Below are calculated values of density and mean nearest-neighbour distance for 7 crystals of the WC type. The calculations used PET-OMAD-S in UPET 0.3.1. The mean atomic mass is not a calculated result. It follows from the formula.

| crystal | density (g/cm³) | mean nearest-neighbour distance (Å) | mean atomic mass (u) |
|---|---|---|---|
| NbS | 6.84 | 2.501 | 62.5 |
| ZrS | 5.93 | 2.610 | 61.6 |
| NbSe | 8.30 | 2.620 | 85.9 |
| ZrSe | 7.27 | 2.720 | 85.1 |
| TiSn | 4.94 | 2.731 | 83.3 |
| TaSn | 8.96 | 2.758 | 149.8 |
| ZrTe | 7.76 | 2.896 | 109.4 |

Of all entries, ZrTe shows the largest mean nearest-neighbour distance (2.896 Å). The smallest mean nearest-neighbour distance belongs to NbS (2.501 Å). In this table, the mean atomic mass tends to be higher where the mean nearest-neighbour distance is larger. TiSn has a larger mean nearest-neighbour distance than NbSe, at 2.731 Å against 2.620 Å. Yet its mean atomic mass is lower, at 83.3 u against 85.9 u. Along ZrS 2.610 Å, ZrSe 2.720 Å, ZrTe 2.896 Å, only one element changes, each time to the next one down its group. The mean nearest-neighbour distance grows with each step.